Using r2SCAN+rVV10 in the unnamed plane-wave code, we calculated the maximum gap near the Fermi level and substitution energy of 13 point defects in crystals that contain nitrogen, and the results are listed below.

| crystal | crystal structure | defect | max. gap near the Fermi level (eV) | substitution energy (eV) |
|---|---|---|---|---|
| Sc3InN4 | P4/mmm | O-doped, cell of 32 atoms | 0.725 | −2.70 |
| GaN | wurtzite | Al-doped, cell of 48 atoms | 2.454 | −1.91 |
| InN | wurtzite | Mn-doped, cell of 36 atoms | 0.315 | 0.26 |
| YGa2N3 | P3m1 | Mn-doped, cell of 24 atoms | 0.318 | 0.88 |
| BaHfN2 | P4/nmm | Ta-doped, cell of 32 atoms | 1.249 | 1.50 |
| Ta3N5 | Cmcm | V-doped, cell of 48 atoms | 1.345 | 1.62 |
| Y2CN2O2 | P6_3/mmc | Si-doped, cell of 42 atoms | 2.372 | 1.84 |
| Ag3SeNO3 | R3c | I-doped, cell of 32 atoms | 0.959 | 2.57 |
| Zn2GaNO2 | Cmc2_1 | Cd-doped, cell of 36 atoms | 0.772 | 3.99 |
| ZnSiN2 | Pna2_1 | Sb-doped, cell of 32 atoms | 2.106 | 6.56 |
| GaAlN2 | P3m1 | Si-doped, cell of 48 atoms | 0.310 | 7.04 |
| Hf3N4 | I-43d | Ir-doped, cell of 28 atoms | 0.456 | 7.54 |
| BN | P6_3/mmc | Pb-doped, cell of 48 atoms | 3.340 | 8.09 |

In this table, substitution energy and maximum gap near the Fermi level show no clear relation to each other. The highest substitution energy in the table belongs to Pb-doped BN (8.09 eV). The lowest substitution energy belongs to O-doped Sc3InN4 (−2.70 eV). Every defect is neutral. The energies count atoms as exchanged with the pure elements.